Mean nearest-neighbour distance, formation energy and band gap for a set of crystals that contain potassium

We calculated the mean nearest-neighbour distance, formation energy and band gap of 16 crystals that contain potassium with r2SCAN+rVV10. The runs were done in the unnamed code. The table shows the results. The mean atomic mass is not a calculated result. It follows from the formula.

| crystal | structure | mean nearest-neighbour distance (Å) | formation energy (eV/atom) | band gap (eV) | mean atomic mass (u) |
|---|---|---|---|---|---|
| KCSN | Pbcm | 1.73 | -0.5869 | 4.4 | 24.3 |
| K2Ge2Pb2O7 | P-3 | 1.98 | -1.7990 | 3.4 | 57.7 |
| RbKAl2H8 | Cmmm | 1.89 | -0.2554 | 3.0 | 15.5 |
| KLaTiO4 | P4/nmm | 2.12 | -3.3263 | 2.9 | 41.4 |
| KZr2BiO6 | I-42m | 2.19 | -2.8428 | 2.8 | 52.7 |
| K2TaNbO6 | Fm-3m | 2.16 | -2.9032 | 2.3 | 44.8 |
| KLi3PbO4 | P-1 | 2.03 | -1.7208 | 2.1 | 36.8 |
| KLiMnCl6 | P312 | 2.39 | -1.6628 | 1.7 | 34.9 |
| K5AgS3 | P-62m | 2.87 | -1.0068 | 1.5 | 44.4 |
| K5AgTe3 | P-62m | 3.14 | -0.9163 | 1.5 | 76.2 |
| K5AgSe3 | P-62m | 2.97 | -0.9923 | 1.4 | 60.0 |
| K2SnPbCl6 | P4/mmm | 2.98 | -1.6100 | 1.4 | 61.7 |
| K2SnPbBr6 | P4/mmm | 3.13 | -1.4380 | 1.0 | 88.4 |
| K2SnPbI6 | P4/mmm | 3.34 | -1.1780 | 0.8 | 116.6 |
| K2CuCl4 | P4/mmm | 2.53 | -1.6544 | 0.8 | 40.5 |
| KMnCuCl6 | P312 | 2.47 | -1.3489 | 0.0 | 41.1 |

The band gap is largest for KCSN (4.4 eV) and smallest for KMnCuCl6 (0.0 eV). The band gap and the mean nearest-neighbour distance tend to move in opposite directions. A larger band gap mostly goes with a smaller mean nearest-neighbour distance. One exception is K5AgTe3. It has a larger band gap than KMnCuCl6 (1.5 eV against 0.0 eV), but a larger mean nearest-neighbour distance (3.14 Å against 2.47 Å). A further exception is K2SnPbCl6 compared with K2CuCl4. The band gap of K2SnPbCl6 is larger, 1.4 eV compared with 0.8 eV. Yet its mean nearest-neighbour distance, 2.98 Å, is larger than the 2.53 Å of K2CuCl4. Consider K5AgS3 1.5 eV, K5AgSe3 1.4 eV, K5AgTe3 1.5 eV. One element goes down a group from each crystal to the next. The band gap does not change in one direction. The results say nothing about whether each crystal can be made. Some of them exist only on paper.